The table below lists the lattice parameter c and bulk modulus of 7 crystals of space group I-4 that contain sulfur, calculated with SevenNet-0 in SevenNet 0.13.0.

| crystal | c (Å) | bulk modulus (GPa) |
|---|---|---|
| MgZnGaCuS4 | 10.82 | 65.56 |
| NiCu2PbS4 | 10.67 | 61.47 |
| MgZnGaAgS4 | 10.83 | 58.51 |
| AlGaCdS4 | 10.36 | 34.88 |
| Li2ZnSnS4 | 10.91 | 36.00 |
| Ga4Ge2SeS | 11.38 | 40.62 |
| MgAg2SiS4 | 10.62 | 51.25 |

The highest bulk modulus in the table is found for MgZnGaCuS4 (65.56 GPa), and the lowest bulk modulus for AlGaCdS4 (34.88 GPa). No clear relation between bulk modulus and lattice parameter c is seen in this table. Averaged over the 3 crystals that contain magnesium, the bulk modulus comes to 58.44 GPa, while the other crystals give a mean of 43.24 GPa. Not all of these crystals are necessarily accessible in practice. Such calculations cannot show this, and some of the structures are hypothetical.